Results for films with (010) faces: mean nearest-neighbour distance and surface energy

This entry records mean nearest-neighbour distance and surface energy of 15 films with (010) faces. The values were calculated with SevenNet-0+D3(BJ), using SevenNet.

```
crystal         crystal structure    film  mean nearest-neighbour distance (Å)  surface energy (J/m²)
Sc4InN5(010)                 Immm   9.1 Å                                2.200                   1.50
ScAl5N6(010)                 C2/m   8.8 Å                                1.944                   3.94
ZrGeO4(010)                  Cmmm   6.8 Å                                1.920                   1.08
Ta2O5(010)                   Cmmm  13.1 Å                                1.938                   0.85
Na2CeYSe4(010)               C2/m   4.2 Å                                2.768                   0.77
CaF2(010)                    Pnma   3.6 Å                                2.243                   0.57
CsPbBr3(010)                 Pnma   4.5 Å                                2.969                   0.21
ZrHfO4(010)                P2_1/m   7.1 Å                                2.039                   1.36
Sr2ZnBiP(010)              P2_1/m   6.7 Å                                2.650                   0.83
BaSeS(010)                     Cc   9.9 Å                                2.551                   0.63
Al2GaSb3(010)                Imm2   6.5 Å                                2.639                   0.66
NbNO(010)                  P2_1/c   5.0 Å                                1.909                   2.54
TaAlO4(010)                  Pbcn   5.6 Å                                1.806                   1.09
Au2O3(010)                   Fdd2   9.6 Å                                1.994                   1.01
HfGeO4(010)                  Cmmm  10.0 Å                                1.945                   1.51
```

Where the mean nearest-neighbour distance was larger, the surface energy was mostly lower. Sc4InN5(010) and Ta2O5(010) did not fit the tendency. Sc4InN5(010) had the larger mean nearest-neighbour distance, 2.200 Å against 1.938 Å, and still the higher surface energy, 1.50 J/m² against 0.85 J/m². The mean nearest-neighbour distance ranged from 1.806 Å for TaAlO4(010) to 2.969 Å for CsPbBr3(010). The mean nearest-neighbour distance was almost equal for ScAl5N6(010) and ZrGeO4(010), at 1.944 Å and 1.920 Å, while the surface energy differed clearly, at 3.94 J/m² and 1.08 J/m².